For 11 point defects in crystals that contain arsenic, maximum gap near the Fermi level and change in volume per atom were calculated with PBEsol in the unnamed plane-wave code and are tabulated below.

| crystal | crystal structure | defect | max. gap near the Fermi level (eV) | change in volume (%) |
|---|---|---|---|---|
| Rb3As5O9 | P31m | Si-doped, cell of 34 atoms | 1.503 | -2.62 |
| Al2GaAs2P | Cm | Se-doped, cell of 36 atoms | 1.318 | 0.60 |
| Al8SbAs7 | C2 | Ga-doped, cell of 32 atoms | 1.187 | -0.07 |
| Zn2Si2As3P | C2 | Ga-doped, cell of 48 atoms | 1.030 | 0.35 |
| Al5GaAs2P4 | P3m1 | In-doped, cell of 48 atoms | 0.907 | 0.94 |
| Mg2AsI | P3m1 | Li-doped, −0.75% biaxial strain in the (0001) plane, cell of 36 atoms | 0.732 | -0.01 |
| Al2Ga3As5 | R3m | Se-doped, cell of 40 atoms | 0.534 | 0.77 |
| Al2Ga2As3P | P-4m2 | Pb-doped, +0.5% biaxial strain in the (001) plane, cell of 32 atoms | 0.516 | 1.70 |
| Al4SbAs3 | P-42m | 3.12% Si, +1.5% biaxial strain in the (001) plane | 0.481 | -0.36 |
| GaAs | wurtzite | Li-doped, cell of 36 atoms | 0.452 | -0.26 |
| AlIn4As2P3 | R3m | 6.25% Zn | 0.354 | -1.49 |

The change in volume per atom ranges from -2.62 % for Si-doped Rb3As5O9 to 1.70 % for Pb-doped Al2Ga2As3P. Here the maximum gap near the Fermi level does not follow the change in volume per atom in any evident way. The 5 crystals that contain gallium have a mean change in volume per atom of 0.75 %, against -0.70 % for the rest.